## Volume per atom, formation energy and density of crystals that contain zirconium

This table gives volume per atom, formation energy and density for 14 crystals that contain zirconium. The values are not measured. They were calculated with PBE, using the unnamed plane-wave code. The mean atomic mass follows from the chemical formula alone, so it is not a calculated result.

| crystal | structure | volume per atom (Å³) | formation energy (eV/atom) | mean atomic mass (u) | density (g/cm³) |
|---|---|---|---|---|---|
| ZrHf2SnSe8 | R3m | 24.921 | -0.804 | 100 | 6.66 |
| ZrWAs2O2 | Cm | 20.240 | -1.177 | 76 | 6.25 |
| Zr3TeS2 | R32 | 20.172 | -1.285 | 78 | 6.39 |
| Zr3Ru2WSi3 | Amm2 | 16.258 | -0.839 | 83 | 8.44 |
| Ca2ZrHfO6 | Fm-3m | 14.040 | -3.143 | 45 | 5.27 |
| K2La2ZrSn3O12 | I4mm | 13.967 | -2.367 | 50 | 5.92 |
| ZrHfZn2O6 | Fm-3m | 13.810 | -1.907 | 50 | 5.97 |
| ZrNi6Si3Ge3 | P-6m2 | 13.099 | -0.431 | 57 | 7.27 |
| ZrTiV2Co4Si4 | Pm | 12.991 | -0.694 | 49 | 6.27 |
| ZrNbCN | P4mm | 11.797 | -1.064 | 53 | 7.40 |
| ZrHfNbN3 | Imm2 | 11.580 | -1.467 | 67 | 9.67 |
| Zr2TiSiO8 | Cmmm | 11.157 | -2.975 | 32 | 4.79 |
| Zr3TiO8 | I4/mmm | 10.739 | -3.171 | 37 | 5.79 |
| ZrNb2V2N5 | Imm2 | 10.362 | -1.079 | 45 | 7.19 |

The formation energy and the density tend to rise together: a higher formation energy usually goes with a higher density. Compare ZrTiV2Co4Si4 and ZrHfNbN3. ZrTiV2Co4Si4 has the higher formation energy, -0.694 eV/atom against -1.467 eV/atom. Its density, however, is lower: 6.27 g/cm³ against 9.67 g/cm³. Of all crystals in the table, ZrHfNbN3 has the highest density and Zr2TiSiO8 the lowest. The mean density is 8.09 g/cm³ for the 3 crystals that contain niobium and 6.27 g/cm³ for the crystals that do not.